**Results for point defects in crystals that contain nitrogen: maximum gap near the Fermi level, change in volume per atom and substitution energy**

The table lists 7 point defects in crystals that contain nitrogen with their maximum gap near the Fermi level, change in volume per atom and substitution energy. All values were calculated with PBEsol in VASP.

```
crystal    crystal structure                                                                 defect  max. gap near the Fermi level (eV)  change in volume (%)  substitution energy (eV)
Ga3AlN4                   Pm                                             Mn-doped, cell of 32 atoms                               0.850                  0.64                     3.732
Si5GeN8                  I-4                                             Ce-doped, cell of 28 atoms                               1.149                  6.00                     0.676
InAlN2                 I-42d                                             Ga-doped, cell of 40 atoms                               1.272                  0.44                     1.804
ScAl2InN4                I-4      Pb-doped, −1% biaxial strain in the (001) plane, cell of 32 atoms                               1.541                  1.14                     2.307
BN                  wurtzite  Si-doped, −0.75% biaxial strain in the (0001) plane, cell of 36 atoms                               2.571                  2.57                    11.791
Mg3H3N                 Pm-3m                                             Li-doped, cell of 28 atoms                               3.113                 -0.58                     1.982
Si3N4                 P6_3/m                                             Ga-doped, cell of 28 atoms                               4.124                  2.19                     3.553
```

The data give no clear trend between the substitution energy and the maximum gap near the Fermi level. The 3 crystals that contain aluminium have a mean maximum gap near the Fermi level of 1.221 eV. The others have a mean of 2.739 eV. The largest maximum gap near the Fermi level belongs to Ga-doped Si3N4, at 4.124 eV. The smallest belongs to Mn-doped Ga3AlN4, at 0.850 eV. We consider neutral defects only. Their energies assume that atoms are exchanged with the pure elements.